Here are 16 films with (110) faces that contain iridium. For each I give the surface energy, work function and density of states near the Fermi level as I calculated them at the PBEsol level with VASP 6.6.1.

| crystal | crystal structure | film | surface energy (J/m²) | work function (eV) | DOS within 0.2 eV of the Fermi level (states/eV per atom) |
|---|---|---|---|---|---|
| Co3IrRu(110) | I4mm | 5.5 Å | 3.092 | 5.064 | 1.643 |
| CuIr(110) | P4/mmm | 15.0 Å | 2.487 | 5.288 | 1.613 |
| IrRu(110) | P4/mmm | 5.7 Å | 3.551 | 5.266 | 1.428 |
| Ir(110) | fcc | 8.2 Å | 3.348 | 5.099 | 1.173 |
| PtIr4(110) | I4/m | 12.9 Å | 3.340 | 5.213 | 1.143 |
| Al2CoIr(110) | P4/mmm | 4.1 Å | 2.437 | 4.873 | 1.092 |
| Al3CoPtIr(110) | P4mm | 4.1 Å | 2.221 | 4.872 | 1.050 |
| CaHfZnIr(110) | F-43m | 9.4 Å | 0.907 | 3.166 | 0.932 |
| Al2FeIr(110) | Heusler | 8.3 Å | 2.389 | 4.875 | 0.914 |
| IrRuSiGe(110) | P4mm | 8.2 Å | 1.434 | 4.980 | 0.566 |
| TiIrSi2(110) | Pmc2_1 | 8.9 Å | 1.119 | 4.743 | 0.460 |
| PtIrSiGe(110) | Pmc2_1 | 9.3 Å | 1.614 | 4.709 | 0.454 |
| Li2GaIr(110) | F-43m | 8.4 Å | 1.225 | 3.674 | 0.441 |
| IrSnO4(110) | I4_1md | 6.9 Å | 1.589 | 6.267 | 0.429 |
| Al2RhIr(110) | P4/mmm | 10.5 Å | 2.100 | 5.053 | 0.373 |
| NiIrSi2(110) | Pmm2 | 8.9 Å | 1.331 | 5.016 | 0.321 |

Where the surface energy is higher, the work function is mostly larger as well. An exception I noticed is Co3IrRu(110): its surface energy of 3.092 J/m² is above the 1.589 J/m² of IrSnO4(110), but its work function, 5.064 eV, is smaller than the 6.267 eV I get for IrSnO4(110). I find almost equal surface energies for PtIrSiGe(110) and IrSnO4(110), 1.614 J/m² and 1.589 J/m², yet the work function is 4.709 eV for one and 6.267 eV for the other.